The table lists 9 crystals of space group Cc with their Poisson's ratio, volume per atom and transverse speed of sound. We calculate all values with SevenNet-l3i5 in SevenNet.

```
crystal,Poisson's ratio,volume per atom (Å³),transverse speed of sound (km/s)
GaSbTe3,0.3245,36.0,0.971
Al2TeSeS,0.2615,28.3,2.021
GaCuSeS,0.3299,20.8,2.291
HfWO5,0.2683,12.7,2.543
Zn4SiS6,0.2588,20.3,2.711
LaYBe2O5,0.2862,11.1,3.542
TiSiN2O,0.3370,14.4,3.923
Si2CSO,0.1972,16.4,4.216
CrMoN2,0.2935,9.2,4.340
```

The volume per atom of GaSbTe3 is 36.0 Å³. This is the largest value here. The smallest value belongs to CrMoN2, at 9.2 Å³. As a rule, a larger volume per atom comes with a lower transverse speed of sound. The rule is a tendency, not a law. An exception is Si2CSO against HfWO5: Si2CSO has the larger volume per atom of the two (16.4 Å³ against 12.7 Å³), yet its transverse speed of sound of 4.216 km/s is higher than that of HfWO5 (2.543 km/s). Group the crystals. Those that contain oxygen (4 of them) average 13.6 Å³ in volume per atom. The remaining ones average 22.9 Å³.

We cannot tell from these calculations whether all the crystals can be made. Some of them are so far only on paper.